## Data brief: bulk modulus, product of resistivity and mean free path and electron mean free path at 300 K of crystals of the CsCl type

Using PBEsol in the unnamed code, the bulk modulus, product of resistivity and mean free path and electron mean free path at 300 K were calculated for 8 crystals of the CsCl type, and the results are tabulated below.

| crystal | bulk modulus (GPa) | resistivity × mean free path (×10⁻¹⁶ Ω m²) | electron mean free path at 300 K (nm) |
|---|---|---|---|
| YZn | 66.7 | 10.0 | 1.97 |
| MgAg | 72.4 | 9.1 | 25.43 |
| ScRu | 156.3 | 6.2 | 9.41 |
| ScAg | 92.5 | 10.3 | 4.93 |
| InPd | 136.8 | 8.8 | 7.85 |
| CaCd | 35.9 | 10.6 | 10.05 |
| MgSc | 51.7 | 9.9 | 4.21 |
| TaNb | 194.5 | 4.0 | 3.19 |

As a tendency, a larger product of resistivity and mean free path goes with a lower bulk modulus. Compare ScAg with MgSc: the product of resistivity and mean free path is 10.3 ×10⁻¹⁶ Ω m² against 9.9 ×10⁻¹⁶ Ω m², so larger for ScAg, while the bulk modulus of ScAg is higher, 92.5 GPa against 51.7 GPa. The bulk modulus of TaNb is the highest in the table, at 194.5 GPa, and that of CaCd the lowest, at 35.9 GPa.